Transverse speed of sound, elastic constant C44 and density of crystals of three elements

The table lists the transverse speed of sound, elastic constant C44 and density of 15 crystals of three elements, all calculated with PET-MAD-S 1.6 in UPET 0.3.1.

```
crystal          structure  transverse speed of sound (km/s)  C44 (GPa)  density (g/cm³)
Ca3PCl3              Pm-3m                              3.56       22.9            2.326
Mg5TeS4              I-4m2                              2.82       29.7            2.547
ScBSe3                R-3c                              2.74       31.8            4.323
Cs3RbI4              Im-3m                              1.36        6.7            4.336
Sc3InC               Pm-3m                              4.19       78.9            4.644
InAgS2               I-42d                              1.47       13.5            4.837
CaMoO3    cubic perovskite                              3.45       37.3            5.045
Re2MoO9              P-3m1                              4.31      189.0            6.379
TiNbN2              P4/nmm                              4.23       82.7            6.881
Zr3CN2              I4/mmm                              4.64      125.2            6.963
CsHg4As3            P4/mmm                              1.07        8.5            8.328
ThCu2Ge2            P4/nmm                              1.97       30.1            9.583
Cu4PdSn              F-43m                              1.93       43.0            9.738
Cu2RuMo             P4/mmm                              1.98       90.1           10.155
Hf4CN2              I4/mmm                              3.34      142.9           13.227
```

As the elastic constant C44 goes up, the transverse speed of sound mostly goes up with it. Cu4PdSn breaks this: its elastic constant C44 is higher than that of Ca3PCl3, 43.0 GPa against 22.9 GPa, yet its transverse speed of sound is lower, 1.93 km/s against 3.56 km/s. A further case that does not fit is Cu2RuMo against CaMoO3. Here Cu2RuMo has the higher elastic constant C44, 90.1 GPa to 37.3 GPa, but its transverse speed of sound is lower, 1.98 km/s to 3.45 km/s. The 3 crystals that contain nitrogen have a mean elastic constant C44 of 116.9 GPa. For the others it is 48.5 GPa. The elastic constant C44 spans from Cs3RbI4, at 6.7 GPa, to Re2MoO9, at 189.0 GPa.